Formation energies of crystals of space group Pc that contain tellurium

For 10 crystals of space group Pc that contain tellurium, the formation energies given here were computed at the PBEsol level using VASP 6.6.1. Of the quantities listed, the mean atomic mass is the one determined by the formula and not by the calculations.

```
crystal        formation energy (eV/atom)  mean atomic mass (u)
MgCdHg2Te4                          -0.36                131.04
HfTiTe4                             -0.57                122.79
Sn2Pb2TeSeS2                        -0.44                115.31
Zn2CdHgTe2Se2                       -0.41                107.11
AlGaCu2Te4                          -0.26                 91.77
Ga2Cu2Te3S                          -0.30                 85.17
Pd2TeSeS2                           -0.28                 80.59
ZrSnTeSeS2                          -0.78                 80.10
Li2AlGaTe4                          -0.62                 77.62
Pd2TeS3                             -0.28                 72.77
```

The highest formation energy in the table belongs to AlGaCu2Te4 (-0.26 eV/atom), and the lowest to ZrSnTeSeS2 (-0.78 eV/atom). Within this table, knowing the formation energy of a crystal gives little indication of its mean atomic mass.